The table lists outward shift of the neighbours, defect formation energy and maximum shift of a host atom for 15 point defects in crystals that contain indium. All values were calculated with PET-OMat-S in UPET 0.3.1.

\begin{tabular}{lrrrrr}
\hline
crystal & crystal structure & defect & mean outward shift of neighbours (Å) & defect formation energy (eV) & max. shift of a host atom (Å) \\
\hline
AlGa2InAs4 & P-4m2 & In vacancy, cell of 63 atoms & -0.38 & 2.31 & 0.410 \\
Al3In3SbAs5 & P3m1 & As vacancy (site 3 of 5), cell of 35 atoms & -0.27 & 2.27 & 0.352 \\
AlGaIn4As2P4 & C222 & Ga-on-In antisite (site 1 of 2), cell of 24 atoms & -0.13 & -0.24 & 0.140 \\
Ga4InP5 & R3m & Ga vacancy (site 2 of 4), cell of 29 atoms & -0.08 & 4.19 & 0.190 \\
In2AsP & R3m & As-on-In antisite (next to 4 As), cell of 32 atoms & -0.04 & 1.34 & 0.056 \\
ScInN2 & Pmmn & N vacancy (next to 4 In and 2 Sc), cell of 31 atoms & -0.01 & 1.95 & 0.136 \\
AlGaInP3 & P3m1 & Al vacancy (site 2 of 2), cell of 35 atoms & -0.01 & 4.76 & 0.142 \\
In4SeS5 & C2 & Se-on-S antisite (site 1 of 3), cell of 40 atoms & 0.07 & 0.17 & 0.117 \\
KInSn & half-Heusler & Sn vacancy, cell of 23 atoms & 0.07 & -0.53 & 0.731 \\
Al5InN6 & P2/m & Al vacancy (site 3 of 3), cell of 23 atoms & 0.09 & 7.35 & 0.106 \\
MnInNi2 & Heusler & In-on-Ni antisite, cell of 32 atoms & 0.12 & 1.57 & 0.138 \\
Al2Ga2InSb5 & R3m & In-on-Al antisite (site 1 of 2), cell of 30 atoms & 0.12 & 0.10 & 0.127 \\
In3Sb2As & P3m1 & Sb-on-As antisite, cell of 24 atoms & 0.12 & 0.16 & 0.165 \\
Cs2InAgBr6 & Fm-3m & Ag-on-In antisite, cell of 40 atoms & 0.13 & 2.51 & 0.132 \\
Al3In2P5 & Imm2 & In-on-Al antisite (site 1 of 2), cell of 30 atoms & 0.15 & 0.84 & 0.161 \\
\hline
\end{tabular}

The Al vacancy in Al5InN6 has the highest defect formation energy in the table, 7.35 eV. The Sn vacancy in KInSn has the lowest defect formation energy, −0.53 eV. Defect formation energy says little about outward shift of the neighbours in this set. No clear pattern shows. The energies listed assume neutral defects and the pure elements as the source and sink of atoms.